The table lists the densities of 9 crystals that contain lithium, calculated with WC in GPAW 26.7.0. The mean atomic mass is not a result of the calculations. It follows directly from the chemical formula.

\begin{tabular}{lrrr}
\hline
crystal & structure & mean atomic mass (u) & density (g/cm³) \\
\hline
LiBeSb & P6\_3mc & 45.9 & 4.568 \\
LiCl & CsCl type & 21.2 & 2.094 \\
LiAl2Rh & Heusler & 41.0 & 5.014 \\
Li2CuBi & Heusler & 71.6 & 7.100 \\
Li8HfO6 & R-3 & 22.0 & 4.053 \\
LiHg & CsCl type & 103.8 & 9.713 \\
Li2IBr & P4/mmm & 55.2 & 3.945 \\
LiBe2Ge2 & P4/nmm & 34.0 & 3.918 \\
LiCl & wurtzite & 21.2 & 1.712 \\
\hline
\end{tabular}

The highest density belongs to LiHg, at 9.713 g/cm³. The lowest density belongs to LiCl (wurtzite), at 1.712 g/cm³. There is a general trend in the table. When the mean atomic mass is higher, the density is in most cases higher as well. An exception can be seen in Li2IBr and LiAl2Rh. With a mean atomic mass of 55.2 u against 41.0 u, Li2IBr has the higher mean atomic mass, and still its density is lower: 3.945 g/cm³ against 5.014 g/cm³ for LiAl2Rh. For Li2IBr the lower density follows from the space its atoms occupy. Each atom has 23.226 Å³, while in LiAl2Rh each has 13.562 Å³, and this outweighs the heavier atoms of Li2IBr.